# Crystals that contain silver and their quasiparticle mass enhancement and maximum lasting d-shell moment

This table covers quasiparticle mass enhancement and maximum lasting d-shell moment for 16 crystals that contain silver. The numbers come from calculations. They were run in w2dynamics with PBEsol+DMFT. The structures came from an earlier relaxation. That relaxation used PBEsol. The calculations assume a paramagnet at 600 K. The mean atomic mass comes straight from the chemical formula. It is not part of the calculations.

\begin{tabular}{lrrrr}
\hline
crystal & structure & mass enhancement & max. lasting moment of a d shell (μB) & mean atomic mass (u) \\
\hline
HfTiAg3 & P4mm & 1.4 & 0.6 & 110 \\
AgPtMo6 & Pm-3 & 1.1 & 0.1 & 110 \\
AgPd3 & Cmmm & 1.2 & 0.1 & 107 \\
AgRu & P4/mmm & 1.5 & 0.4 & 104 \\
AgRu & R-3m & 1.5 & 0.4 & 104 \\
AgRu & CsCl type & 1.5 & 0.5 & 104 \\
TiAg3 & P6\_3/mmc & 1.7 & 0.9 & 93 \\
Ni3Ag4Mo & R3m & 2.3 & 0.4 & 88 \\
CoAg & R-3m & 5.7 & 1.5 & 83 \\
CoAg & P4/mmm & 10.7 & 1.7 & 83 \\
CoNi3Ag4 & R3m & 3.6 & 1.6 & 83 \\
Zr3Al3Ag2Pd & P-62m & 1.0 & 0.0 & 75 \\
TiNb2Co4Ag & R-3m & 1.6 & 0.5 & 72 \\
Co2NiAg & P4/mmm & 4.8 & 1.5 & 71 \\
Ti2NbCo4Ag & P2/m & 1.5 & 0.4 & 67 \\
Ti3Co4Ag & C2/m & 1.4 & 0.2 & 61 \\
\hline
\end{tabular}

The top value of the quasiparticle mass enhancement belongs to CoAg (P4/mmm): 10.7. The bottom value belongs to Zr3Al3Ag2Pd: 1.0. The maximum lasting d-shell moment and the quasiparticle mass enhancement tend to rise together. A larger maximum lasting d-shell moment usually comes with a larger quasiparticle mass enhancement. Some crystals may not follow. HfTiAg3 and Ni3Ag4Mo break this trend. HfTiAg3 has the larger maximum lasting d-shell moment of the two, 0.6 μB against 0.4 μB. Yet its quasiparticle mass enhancement is smaller: 1.4 against 2.3. Averages help here. The 7 crystals that contain cobalt reach a mean quasiparticle mass enhancement of 4.2. The rest give a mean of 1.5.